### Crystals that contain arsenic compared by formation energy and effective hole mass

Using CP2K and PBE, the formation energy and effective hole mass were calculated for 16 crystals that contain arsenic, as listed in the table below. Unlike the other columns, the mean atomic mass is not computed but simply read off from the formula.

| crystal | structure | formation energy (eV/atom) | hole mass (mₑ) | mean atomic mass (u) |
|---|---|---|---|---|
| Lu2VAsO8 | I-4m2 | −2.59 | 4.71 | 50 |
| Ta2SbAsO8 | Pnn2 | −2.15 | 3.12 | 57 |
| Li2TaAsO6 | R3 | −2.10 | 2.38 | 37 |
| MgHfAs2 | I-42d | −0.49 | 1.33 | 88 |
| Cr2BiAsO6 | R3 | −1.41 | 1.04 | 48 |
| Hf4As2BrClO4 | P1 | −2.23 | 0.64 | 87 |
| Cd2As3I | C2/c | −0.26 | 0.51 | 96 |
| B6AsP2N3 | P31m | −0.13 | 0.37 | 20 |
| Al3Ga2As2P3 | Cm | −0.53 | 0.36 | 46 |
| Ca6AsPN2 | Pmn2_1 | −1.07 | 0.34 | 37 |
| Al4As3P | I-42m | −0.54 | 0.26 | 45 |
| Al2GaB3As6 | Cm | −0.04 | 0.22 | 50 |
| Al6Ga2As7P | Cm | −0.48 | 0.20 | 54 |
| Al8Sb4As3P | I-4m2 | −0.32 | 0.19 | 60 |
| Al4Sb3As | P-43m | −0.25 | 0.17 | 69 |
| Al2Ga6As7P | Cm | −0.40 | 0.11 | 64 |

The effective hole mass mostly falls as the formation energy rises. It does not hold for B6AsP2N3 and Al6Ga2As7P. Here the crystal with the higher formation energy, B6AsP2N3 (−0.13 eV/atom against −0.48 eV/atom), is also the one whose effective hole mass is larger (0.37 mₑ against 0.20 mₑ). The same break in the trend shows up for Cd2As3I and Al4As3P. Although Cd2As3I has the higher formation energy of the two (−0.26 eV/atom versus −0.54 eV/atom), its effective hole mass (0.51 mₑ) is larger than that of Al4As3P (0.26 mₑ). The largest effective hole mass belongs to Lu2VAsO8, and the smallest to Al2Ga6As7P.

Calculations of this type leave open whether every one of these crystals can be made, and some have only ever existed on paper.